### Films that contain carbon: density of states near the Fermi level and work function

The table below lists the density of states near the Fermi level and work function of 12 films that contain carbon, all calculated with PBEsol in SIESTA. The crystal structures were relaxed beforehand with PBE, not with the method used for these values.

| crystal | crystal structure | film | DOS within 0.2 eV of the Fermi level (states/eV per atom) | work function (eV) |
|---|---|---|---|---|
| Ti6CN5(100) | C2/m | 13.6 Å | 0.394 | 2.88 |
| Ti4CN(100) | Cmmm | 14.1 Å | 0.769 | 3.11 |
| ZrHf2CN2(10-10) | P-3m1 | 8.4 Å | 0.327 | 3.47 |
| Ti2SiC(100) | Pmn2_1 | 8.9 Å | 0.436 | 3.62 |
| Ti5C2N3(100) | C2/m | 13.1 Å | 0.445 | 3.84 |
| Mo2C(010) | Pbcn | 12.1 Å | 0.656 | 3.86 |
| TaNbCN(100) | Imm2 | 7.5 Å | 0.676 | 3.90 |
| TiWC2(10-10) | R-3m | 3.5 Å | 0.545 | 3.91 |
| Ta2NbCN2(010) | Amm2 | 4.6 Å | 0.987 | 4.25 |
| TiVBC(110) | – | 8 Å, Ti at the surface | 0.329 | 4.60 |
| TiMoCS(11-20) | P-6m2 | 8.0 Å | 0.621 | 4.62 |
| SiC(10-10) | NiAs type | 12.4 Å | 0.356 | 5.87 |

In this set, SiC(10-10) has the largest work function, 5.87 eV, and Ti6CN5(100) the smallest, 2.88 eV. Sorting by density of states near the Fermi level doesn't put the work function values in any recognisable order for this table. The mean work function is 3.58 eV for the 6 crystals that contain nitrogen and 4.41 eV for all the others.